The maximum shift of a host atom, outward shift of the neighbours and defect formation energy of aluminium vacancies, as calculated

For 16 aluminium vacancies, the maximum shift of a host atom, outward shift of the neighbours and defect formation energy were calculated with SevenNet-l3i5, using SevenNet, and are collected in the following table.

```
crystal	crystal structure	defect	max. shift of a host atom (Å)	mean outward shift of neighbours (Å)	defect formation energy (eV)
TaNbAl6	P4/mmm	Al vacancy (next to 8 Al and 4 Ta), cell of 31 atoms	0.0	0.0	1.869
Ti2AlC	P6_3/mmc	Al vacancy, cell of 31 atoms	0.0	0.0	2.353
TiAl2	Cmmm	Al vacancy (site 1 of 3), cell of 35 atoms	0.0	0.0	1.035
AlRe2	I4/mmm	Al vacancy, cell of 26 atoms	0.1	0.0	3.192
Sc3Al2N5	R-3m	Al vacancy, cell of 39 atoms	0.1	0.1	6.837
ScAl3N4	Pm-3m	Al vacancy, cell of 31 atoms	0.2	0.2	5.580
Al4SnO8	C2/m	Al vacancy (4-fold site), cell of 38 atoms	0.3	0.2	11.762
Al4Ga3AsP6	R3m	Al vacancy (site 4 of 4), cell of 41 atoms	0.3	-0.2	3.836
Al3Ga2Sb4As	R3m	Al vacancy (site 1 of 3), cell of 29 atoms	0.3	-0.3	1.331
Al4InP5	R3m	Al vacancy (site 1 of 4), cell of 29 atoms	0.3	-0.2	3.854
Al3Sb2As	P3m1	Al vacancy (site 3 of 6), cell of 47 atoms	0.3	-0.3	1.545
AlB2AsP2	Cm	Al vacancy, +3% biaxial strain in the (10-10) plane, cell of 23 atoms	0.4	-0.2	0.028
Al2GaInO6	R3	Al vacancy (site 1 of 2), cell of 39 atoms	0.4	0.2	11.061
Al3GaO6	Cm	Al vacancy (site 2 of 3), cell of 29 atoms	0.4	0.2	11.943
Al2Ru	I4/mmm	Al vacancy, cell of 26 atoms	0.8	-0.1	1.605
Al2CdS4	spinel	Al vacancy, cell of 27 atoms	0.8	0.2	4.672
```

The defect formation energy ranges from 0.028 eV for the Al vacancy in AlB2AsP2 to 11.943 eV for the Al vacancy in Al3GaO6. The defect formation energy and the outward shift of the neighbours broadly rise together: the crystals with a higher defect formation energy mostly have a larger outward shift of the neighbours. Against this tendency, the Al vacancy in Al4Ga3AsP6 has a higher defect formation energy than the Al vacancy in TiAl2 (3.836 eV against 1.035 eV) and still a smaller outward shift of the neighbours (−0.2 Å against 0.0 Å). For the 3 crystals that contain oxygen, the mean defect formation energy is 11.589 eV. For the remaining ones, it is 2.903 eV. The energies listed are for neutral defects, where atoms are exchanged with the pure elements.